## Density of states near the Fermi level and Fermi velocity of crystals with the fluorite structure

Quantum ESPRESSO 7.5 calculations at the PBEsol level gave the density of states near the Fermi level and Fermi velocity of the 6 crystals with the fluorite structure listed here. The structures were relaxed beforehand with PBE. Mean atomic mass comes from the formula, not from the calculations.

\begin{tabular}{lrrr}
\hline
crystal & mean atomic mass (u) & DOS within 0.2 eV of the Fermi level (states/eV per atom) & mean Fermi velocity (×10⁵ m/s) \\
\hline
CuMo2 & 85 & 0.91 & 4.537 \\
IrMo2 & 128 & 1.03 & 3.637 \\
NiSi2 & 38 & 0.30 & 6.803 \\
WSi2 & 80 & 0.83 & 4.624 \\
NiMo2 & 84 & 1.34 & 3.387 \\
CoMo2 & 84 & 1.37 & 3.212 \\
\hline
\end{tabular}

The highest Fermi velocity belongs to NiSi2, the lowest to CoMo2. Fermi velocity and density of states near the Fermi level put the crystals in exactly opposite orders.